The table below lists the minimum direct gap and volume per atom of 8 crystals that contain oxygen, all calculated with WC in SIESTA 5.4.2.

| crystal | structure | minimum direct gap (eV) | volume per atom (Å³) |
|---|---|---|---|
| In2CdO4 | spinel | 0.94 | 14.163 |
| Ba2SO | Pmma | 1.21 | 25.402 |
| Zr2HfPb3O9 | Cmmm | 2.35 | 14.221 |
| ZrHf2Pb3O9 | Pmm2 | 2.50 | 14.203 |
| ZrTiPb2O6 | I4mm | 2.53 | 13.310 |
| LiNbO3 | R-3c | 2.54 | 10.704 |
| Zr3HfO8 | C222 | 3.90 | 14.185 |
| NaLaO2 | R-3m | 4.37 | 15.972 |

The minimum direct gaps and volumes per atom listed here do not follow each other in any evident way. The largest minimum direct gap in the table belongs to NaLaO2 (4.37 eV), and the smallest to In2CdO4 (0.94 eV).